We calculated the density, formation energy and band gap of 15 crystals that contain thallium with PBEsol in GPAW, and the table collects the results. The formula alone fixes the mean atomic mass, so this column is not a calculated result.

```
crystal             density (g/cm³)  mean atomic mass (u)  formation energy (eV/atom)  band gap (eV)
Tl3Pb (P6_3/mmc)             11.893                205.08                       0.010            0.0
LaYScTl9 (P3m1)              11.437                176.02                      -0.304            0.0
InTlTe2 (I4/mcm)              7.647                143.60                      -0.319            0.0
TlSbI4 (Cmmm)                 5.209                138.96                      -0.576            0.4
Tl4Br3Cl (Pm-3m)              6.599                136.59                      -0.891            1.7
Ga2Tl2Te2SeS (Pm)             7.033                114.30                      -0.430            0.2
VTl3Se2S2 (Fmm2)              6.872                110.77                      -0.527            1.2
Tl2HgBiF6 (Fm-3m)             7.551                 93.23                      -1.689            0.0
InTl2BiF6 (Fm-3m)             6.791                 84.65                      -1.854            0.3
AlTlAsP (Pmn2_1)              5.680                 84.31                      -0.138            0.0
Cs2GaTlCl6 (Fm-3m)            4.099                 75.26                      -1.537            2.1
Al4Ga3Tl (R-3m)               5.865                 65.18                       0.120            0.0
TiTl2F6 (P-3m1)               6.639                 63.40                      -2.712            3.7
CsTiTlF6 (P3m1)               5.171                 55.46                      -2.994            4.1
Na2TlBC2 (P-6m2)              5.185                 47.53                       1.174            0.0
```

Comparing any two crystals, the one with the higher mean atomic mass usually has the higher density too. For TlSbI4 and InTl2BiF6, the mean atomic mass is 138.96 u and 84.65 u, and the density is 5.209 g/cm³ and 6.791 g/cm³. Here the crystal with the higher mean atomic mass has the lower density, against the tendency. More room per atom makes TlSbI4 less dense than InTl2BiF6. The volume per atom is 44.30 Å³ for TlSbI4 and 20.70 Å³ for InTl2BiF6, and this more than offsets the higher mean atomic mass of TlSbI4. The highest density belongs to Tl3Pb, at 11.893 g/cm³. The lowest belongs to Cs2GaTlCl6, at 4.099 g/cm³.